The rows hold 10 crystals of space group R32. Their volume per atom, Young's modulus and Debye temperature are calculated values, obtained with rigid-ion Morse in LAMMPS.

```
crystal        volume per atom (Å³)  Young's modulus (GPa)  elastic Debye temperature (K)
GeO2                          20.27                   43.5                         291.12
SiO2                          16.18                   62.8                         446.46
Ca6Ti2CoNiO12                 12.15                  148.8                         548.67
ZnSnO3                        11.14                  195.8                         491.85
ZnSiO3                         8.95                  198.5                         603.88
MgSiO3                         9.10                  202.1                         725.62
MgGeO3                         9.79                  249.2                         687.95
ScAl3O6                        9.28                  271.6                         807.24
CrFeO3                         9.67                  294.0                         719.37
AlFeO3                         8.88                  325.9                         815.91
```

- Young's modulus and Debye temperature go together, as a rule. A higher Young's modulus mostly comes with a higher Debye temperature.
- Exceptions exist. Take ZnSnO3: its Young's modulus, 195.8 GPa, is higher than that of Ca6Ti2CoNiO12, 148.8 GPa. Yet its Debye temperature, 491.85 K, is lower than that of Ca6Ti2CoNiO12, 548.67 K.
- At the top for Young's modulus stands AlFeO3, with 325.9 GPa. At the bottom stands GeO2, with 43.5 GPa.